# Computed outward shift of the neighbours, defect formation energy and maximum shift of a host atom of selected tin vacancies

Using PET-OMat-S in UPET 0.3.1, I worked out the outward shift of the neighbours, defect formation energy and maximum shift of a host atom for 9 tin vacancies, and these calculated values make up the table below.

```
crystal,crystal structure,defect,mean outward shift of neighbours (Å),defect formation energy (eV),max. shift of a host atom (Å)
Si3Sn,Pmma,"Sn vacancy, cell of 31 atoms",-0.38,0.99,0.52
SiGe2Sn3N8,Pm,"Sn vacancy (site 1 of 3), cell of 27 atoms",0.07,7.70,0.37
SnSiO4,Cmmm,"Sn vacancy, −1.5% biaxial strain in the (010) plane, cell of 23 atoms",0.01,8.16,0.22
Cd2GeSnO6,R3,"Sn vacancy, cell of 39 atoms",0.13,8.81,0.73
Si5Ge4Sn3C4,P3m1,"Sn vacancy (next to 3 C), cell of 47 atoms",-0.17,1.03,2.58
SiSnC2,P3m1,"Sn vacancy (site 1 of 2), cell of 31 atoms",0.07,5.04,0.17
SnO2,P4_2/mnm,"Sn vacancy, cell of 23 atoms",0.08,11.68,0.10
Fe3Sn,Fm-3m,"Sn vacancy, cell of 31 atoms",-0.51,0.35,0.91
Cu2ZnSnS4,I-4,"Sn vacancy, cell of 31 atoms",-0.04,3.13,0.14
```

- Looking at the defect formation energy, the two ends of the range are the Sn vacancy in SnO2 at 11.68 eV and the Sn vacancy in Fe3Sn at 0.35 eV.
- The data suggest that the outward shift of the neighbours tends to increase with the defect formation energy, even if not every crystal follows this.
- The Sn vacancy in SnSiO4 and the Sn vacancy in SiSnC2 are a case where the tendency fails, since the Sn vacancy in SnSiO4 has the higher defect formation energy (8.16 eV compared with 5.04 eV) but an outward shift of the neighbours that is smaller (0.01 Å compared with 0.07 Å).
- The mean defect formation energy is 9.55 eV for the 3 crystals that contain oxygen and 3.04 eV for all the others.

Each defect is neutral, and its energy is calculated for atoms exchanged with the pure elements.